Table of change in volume per atom and density of states near the Fermi level for point defects in crystals that contain tellurium

The table lists change in volume per atom and density of states near the Fermi level for 7 point defects in crystals that contain tellurium, calculated with PBE in the unnamed plane-wave code.

```
crystal,crystal structure,defect,change in volume (%),DOS within 0.4 eV of the Fermi level (states/eV per atom)
MnNiTeSe,P3m1,16.7% P,-3.59,0.602
Fe2TeO6,P4_2/mnm,"Se-doped, cell of 36 atoms",-0.90,0.479
CrNiTe2,P-3m1,8.33% Sb,-0.53,0.696
CdSnTe3,R3m,14.3% Sb,0.08,0.593
Pt3Te4Se2,Cm,12.5% Bi,0.76,0.322
Sn4Te2SeS5,Cm,25% I,0.94,0.192
Lu8Te,P-62m,"La-doped, cell of 27 atoms",0.98,1.081
```

The density of states near the Fermi level is highest for La-doped Lu8Te at 1.081 states/eV per atom and lowest for Sn4Te2SeS5 with 25% I at 0.192 states/eV per atom. Density of states near the Fermi level and change in volume per atom look unrelated across these entries. With densities of states near the Fermi level of 0.602 states/eV per atom and 0.593 states/eV per atom, MnNiTeSe with 16.7% P and CdSnTe3 with 14.3% Sb are almost equal in density of states near the Fermi level, while their changes in volume per atom of -3.59 % and 0.08 % differ clearly.